Below we give the minimum direct gaps for 7 crystals of space group I4/mmm that contain nitrogen, as calculated with r2SCAN in GPAW. Before computing these values, we optimize the structures with PBEsol. We derive the mean atomic mass from each formula, independently of the calculations.

| crystal | minimum direct gap (eV) | mean atomic mass (u) |
|---|---|---|
| Sc2InN3 | 1.0 | 41.13 |
| Ca2ZnN2 | 1.4 | 34.71 |
| Ba2ZnN2 | 0.7 | 73.61 |
| Sr2ZnN2 | 1.2 | 53.73 |
| Y2InN3 | 1.2 | 55.78 |
| Sc2GaN3 | 0.9 | 33.61 |
| YSc2InN4 | 1.1 | 43.71 |

The minimum direct gap ranges from 0.7 eV for Ba2ZnN2 to 1.4 eV for Ca2ZnN2. We find no clear trend linking the minimum direct gap to the mean atomic mass across these crystals.